For 10 crystals of space group C2/m that contain tellurium I calculated the formation energy and minimum direct gap with PBE, using VASP, and collected the results in the table below. Only the mean atomic mass is not a result of the calculations, since it is just the formula weight divided by the number of atoms.

```
crystal     formation energy (eV/atom)  mean atomic mass (u)  minimum direct gap (eV)
Tl2BiSbTe4                      -0.270                 156.2                    0.279
Pb3TeSe2                        -0.508                 151.2                    0.558
SnPbTeS                         -0.388                 121.4                    0.154
Ge3Sn2Te5                       -0.149                 109.3                    0.188
Ge4Te2SeS                       -0.118                  82.1                    0.291
Mg5Te3Se2                       -0.960                  66.2                    0.897
As4TeSeO4                       -0.531                  57.0                    0.445
Ca2HfTeO6                       -2.553                  48.2                    2.335
Ca2ZrTeO6                       -2.514                  39.5                    2.090
Ca2TiTeO6                       -2.425                  35.2                    1.190
```

As a rough rule, crystals with a larger minimum direct gap here tend to have a lower formation energy, though not in every case. For Ge4Te2SeS and SnPbTeS, the minimum direct gap is 0.291 eV and 0.154 eV, and the formation energy is -0.118 eV/atom and -0.388 eV/atom. Here the crystal with the larger minimum direct gap has the higher formation energy, against the tendency. The formation energy ranges from -2.553 eV/atom for Ca2HfTeO6 up to -0.118 eV/atom for Ge4Te2SeS.